Data set: crystals of two elements and their transverse speed of sound, elastic constant C13 and longitudinal speed of sound

Below are 11 crystals of two elements. Their transverse speed of sound, elastic constant C13 and longitudinal speed of sound were computed at the PBEsol level with the unnamed code.

```
crystal  structure  transverse speed of sound (km/s)  C13 (GPa)  longitudinal speed of sound (km/s)
Mn2Al       I4/mmm                               4.6      174.1                                7.85
TiH2        I4/mmm                               2.5      127.6                                6.84
TiW2     CdI2 type                               2.4      184.8                                4.94
ZnPd        P4/mmm                               2.4      153.0                                4.85
CrPt4         I4/m                               2.4      203.6                                4.64
Ta3W        P4/mmm                               2.0      184.8                                4.33
TiAg3     P6_3/mmc                               2.0       79.6                                4.29
PtSe      P4_2/mmc                               1.5      114.5                                3.76
ThAg2       P6/mmm                               1.9       63.9                                3.68
ThBi2       P4/nmm                               1.6       45.1                                3.10
AgSn3        P-6m2                               1.1       49.2                                3.02
```

There is a general trend between the transverse speed of sound and the longitudinal speed of sound. It is not strict, but a higher transverse speed of sound mostly means a higher longitudinal speed of sound. ThAg2 and PtSe run against this tendency. Although ThAg2 has the higher transverse speed of sound (1.9 km/s, compared with 1.5 km/s for PtSe), its longitudinal speed of sound of 3.68 km/s is lower than the 3.76 km/s of PtSe.